## Calculated density and mean nearest-neighbour distance of crystals of three elements

In the table that follows, 17 crystals of three elements are listed together with their density and mean nearest-neighbour distance, as calculated with rev-vdW-DF2 in Quantum ESPRESSO 7.5.

| crystal | density (g/cm³) | mean nearest-neighbour distance (Å) |
|---|---|---|
| AlH2N (P3m1) | 1.82 | 1.33 |
| GePb5O8 (P-1) | 8.94 | 2.06 |
| Pb3TeO6 (P2_1/m) | 7.63 | 2.07 |
| WGeO4 (P4/mmm) | 9.04 | 2.10 |
| AlPS4 (I222) | 2.12 | 2.11 |
| Pd2Se3S (P2_1) | 6.39 | 2.36 |
| Ti2Te2C (I4/mmm) | 5.39 | 2.38 |
| Re2SeS3 (P-6m2) | 8.42 | 2.42 |
| FePTe3 (R-3) | 6.67 | 2.49 |
| W3Se5S (Cm) | 8.92 | 2.49 |
| TiAlW (P-6m2) | 9.09 | 2.63 |
| W4Te5Se3 (P3m1) | 9.43 | 2.65 |
| TaSn3Se8 (C2/m) | 6.21 | 2.66 |
| IrTe6Br3 (R-3c) | 6.34 | 2.77 |
| InAgSi (I4mm) | 7.09 | 2.88 |
| Ge3SnBr8 (P-6m2) | 4.11 | 2.90 |
| Bi2TeSe2 (R-3m) | 7.59 | 2.97 |

Of all entries, the mean nearest-neighbour distance of Bi2TeSe2 is the largest, with 2.97 Å. The mean nearest-neighbour distance of AlH2N is the smallest, with 1.33 Å. For these crystals, knowledge of the mean nearest-neighbour distance gives no clear indication of the density. The comparison of W4Te5Se3 with TaSn3Se8 is instructive. With a mean nearest-neighbour distance of 2.65 Å and 2.66 Å, respectively, the two are almost alike in this respect, but their densities of 9.43 g/cm³ and 6.21 g/cm³ are clearly distinct.